## Calculated values: minimum direct gaps of crystals that contain bismuth

The following table gives calculated minimum direct gaps for 9 crystals that contain bismuth. The calculations used PBEsol+D3(BJ) as implemented in GPAW 26.7.0. The crystal structures were relaxed beforehand with PBEsol. Unlike the other columns, the mean atomic mass derives from the formula rather than from the calculations.

```
crystal,structure,minimum direct gap (eV),mean atomic mass (u)
KBiF6,P4_2/mcm,3.1,45.26
Cs3Bi2Cl9,P321,2.9,81.12
AlBiO4,I-4,2.0,49.99
KBiS2,R-3m,1.7,78.05
RbBiS2,R-3m,1.6,89.64
Ag3BiO3,R3c,1.6,82.94
CaMg2Bi2,P-3m1,0.6,101.33
NaLaMg4Bi4,P2/m,0.5,109.50
BiSbTe2Se2,Cm,0.4,123.98
```

Where the mean atomic mass is higher, the minimum direct gap is usually smaller. Cs3Bi2Cl9 has a higher mean atomic mass than AlBiO4 (81.12 u against 49.99 u), yet its minimum direct gap is larger, at 2.9 eV against 2.0 eV. Of all entries, the largest minimum direct gap belongs to KBiF6 (3.1 eV) and the smallest minimum direct gap to BiSbTe2Se2 (0.4 eV).